Calculations with PET-MAD-S 1.6 in UPET 0.3.1 gave the mean nearest-neighbour distance and maximum zone-centre phonon frequency without LO shift of 14 crystals that contain chromium, which are listed in the table.

```
crystal      structure  mean nearest-neighbour distance (Å)  max. phonon at Γ, no LO shift (cm⁻¹)
Cr3MoO12          P4mm                                 1.68                                  1034
CrMoO6            P4mm                                 1.71                                  1020
CrWO6           P42_12                                 1.74                                  1078
CrW3O12           Pmm2                                 1.77                                  1024
ZrCrO5              Pm                                 1.79                                   859
Cr2MoO9           Cmmm                                 1.81                                   843
CrMoO6            Cmmm                                 1.82                                   940
TiCrBi2O8          I-4                                 1.85                                   834
CsLiCrO4         F-43m                                 1.92                                   914
Cr2CO            P-6m2                                 2.02                                   617
TaCr3CN3          P3m1                                 2.05                                   721
Cr3Ir            Pm-3n                                 2.38                                   227
CrSi2           P6_422                                 2.45                                   471
HfCr2      cubic Laves                                 2.64                                   310
```

Where the mean nearest-neighbour distance was larger, the maximum zone-centre phonon frequency without LO shift was mostly lower. CrMoO6 (Cmmm) and ZrCrO5 did not fit this. The mean nearest-neighbour distance of CrMoO6 (Cmmm) was larger (1.82 Å against 1.79 Å), but its maximum zone-centre phonon frequency without LO shift, 940 cm⁻¹, was higher than the 859 cm⁻¹ of ZrCrO5. Of the crystals in the table, 10 contain oxygen. Their mean maximum zone-centre phonon frequency without LO shift was 916 cm⁻¹, against 432 cm⁻¹ for the others.